Listed below are 16 crystals of space group P3m1 together with their elastic constants C33. The values come from LDA calculations performed in CP2K 2026.2. The mean atomic mass is not a calculated result but follows directly from the chemical formula.

| crystal | mean atomic mass (u) | C33 (GPa) |
|---|---|---|
| Ga4Se3S | 68.48 | 35.6 |
| Al2InSb3 | 89.01 | 102.8 |
| In3SbP2 | 88.03 | 112.3 |
| Zn2CdSe3 | 80.01 | 117.6 |
| GaAlSb2 | 85.06 | 121.4 |
| In2AsP | 83.88 | 125.1 |
| GaAlAs2 | 61.64 | 159.1 |
| GaAlP2 | 39.66 | 191.3 |
| Mg2ZnCdO4 | 36.30 | 193.6 |
| Si5Ge | 35.51 | 196.1 |
| Si3Ge | 39.22 | 213.6 |
| InBSbN | 65.35 | 248.9 |
| MgGeN2 | 31.24 | 302.2 |
| SiSnC2 | 42.70 | 448.2 |
| B2AsN | 27.64 | 604.8 |
| B2PN | 16.65 | 684.1 |

The elastic constants C33 range from 35.6 GPa for Ga4Se3S to 684.1 GPa for B2PN. A higher mean atomic mass usually goes with a lower elastic constant C33 in this table. One departure concerns SiSnC2 and Si5Ge. The mean atomic mass is 42.70 u for SiSnC2 and 35.51 u for Si5Ge, while the elastic constant C33 is 448.2 GPa and 196.1 GPa respectively, so the elastic constant C33 of SiSnC2 is higher despite the higher mean atomic mass.